Calculated energy above the bulk, mean nearest-neighbour distance and band gap of sheets that contain iodine

The table summarizes rev-vdW-DF2 results from VASP for the energy above the bulk, mean nearest-neighbour distance and band gap of 16 sheets that contain iodine.

| crystal | form | energy above the bulk (J/m²) | mean nearest-neighbour distance (Å) | band gap (eV) |
|---|---|---|---|---|
| CrPI | 3 layers | 0.44 | 2.502 | 0.0 |
| MnNiI2Cl2 | 2 layers | 0.25 | 2.561 | 0.0 |
| MnBi2P2I2 | single layer | 0.27 | 2.887 | 0.0 |
| TaInPI | single layer | 0.32 | 2.619 | 0.0 |
| CoNiAsI | 2 layers | 0.43 | 2.334 | 0.0 |
| YbGePI | 2 layers | 0.46 | 2.766 | 0.0 |
| NiI2 | single layer | 0.25 | 2.721 | 0.2 |
| La2GeI2 | single layer | 0.21 | 3.161 | 0.4 |
| Na2ReI6 | single layer | 0.21 | 2.840 | 0.8 |
| NiICl | 2 layers | 0.30 | 2.534 | 0.0 |
| Tl2ICl | single layer | 0.28 | 3.117 | 2.1 |
| Ag2IBr | 2 layers | 0.23 | 2.784 | 1.2 |
| BiSbS2I2 | 2 layers | 0.42 | 2.776 | 1.5 |
| CdI2 | single layer | 0.21 | 3.011 | 2.3 |
| CaSnI2F2 | single layer | 0.26 | 2.708 | 2.2 |
| PbI2 | 2 layers | 0.17 | 3.245 | 2.3 |

In this set the energy above the bulk and the mean nearest-neighbour distance pull in opposite directions: where the energy above the bulk is higher, the mean nearest-neighbour distance is mostly smaller. Still, there are departures from the trend, such as YbGePI and NiICl. Here YbGePI has the higher energy above the bulk, at 0.46 J/m² against 0.30 J/m², while its mean nearest-neighbour distance is larger, at 2.766 Å against 2.534 Å.